# Crystals that contain germanium: mean nearest-neighbour distance, formation energy and density

Calculations with PBE+D3(BJ) in VASP provided the mean nearest-neighbour distance, formation energy and density of 11 crystals that contain germanium, which are summarized in the table below. The mean atomic mass listed in the table is not a calculated result. It follows directly from the chemical formula.

| crystal | mean atomic mass (u) | mean nearest-neighbour distance (Å) | formation energy (eV/atom) | density (g/cm³) |
|---|---|---|---|---|
| CdGe2SnTe2 (R3m) | 105.26 | 2.690 | -0.002 | 5.8 |
| ZnSiGe2Te2 (R3m) | 82.32 | 2.498 | 0.051 | 5.2 |
| HgGeN2 (P-6m2) | 75.31 | 2.028 | 1.241 | 7.7 |
| Ge4Te3S5 (Pm) | 69.47 | 2.500 | -0.182 | 5.1 |
| Ge2TeS3 (P3m1) | 61.51 | 2.518 | -0.230 | 4.8 |
| GeSeS (P2_1/m) | 61.22 | 2.461 | -0.237 | 4.9 |
| GeSeS (P3m1) | 61.22 | 2.480 | -0.228 | 4.9 |
| GeS2 (CdI2 type) | 45.58 | 2.414 | -0.347 | 3.9 |
| GeC (P6_3mc) | 42.32 | 1.979 | 0.338 | 5.9 |
| Zn2SiGeN4 (Pc) | 35.94 | 1.852 | -0.557 | 5.4 |
| SiGeO4 (P2_1) | 27.45 | 1.673 | -2.223 | 3.2 |

The largest mean nearest-neighbour distance in the table belongs to CdGe2SnTe2, at 2.690 Å, and the smallest to SiGeO4, at 1.673 Å. There is a general tendency for the mean nearest-neighbour distance to be larger in crystals whose mean atomic mass is higher. Not every pair follows the rule. For HgGeN2 the mean atomic mass is 75.31 u and for GeSeS (P3m1) it is 61.22 u, yet the mean nearest-neighbour distance of HgGeN2 (2.028 Å) is smaller than that of GeSeS (P3m1) (2.480 Å).